We used VASP with PBE+U to calculate the formation energy, lattice parameter a and net spin moment per atom of 7 crystals of space group I-43m that contain iridium. The table shows the values. Unlike the other columns, the mean atomic mass comes from the formula, not from the calculations.

```
crystal	mean atomic mass (u)	formation energy (eV/atom)	a (Å)	net moment per atom (μB)
Eu6Ir6P17	89.37	-0.714	10.547	1.4
Gd6Ir6As17	116.22	-0.587	10.681	0.0
Eu3Ir4Ge4	137.75	-0.643	7.746	1.9
Gd3Ir4As4	140.03	-0.557	7.696	2.0
Eu3In4Ir4	153.09	-0.337	8.194	1.9
Eu3Ir4Sn4	154.51	-0.506	8.145	1.9
Eu3Ir4Pb4	186.69	-0.175	8.317	1.9
```

The lattice parameter a is largest for Gd6Ir6As17 and smallest for Gd3Ir4As4. The lattice parameter a tends to be smaller in crystals whose net spin moment per atom is larger.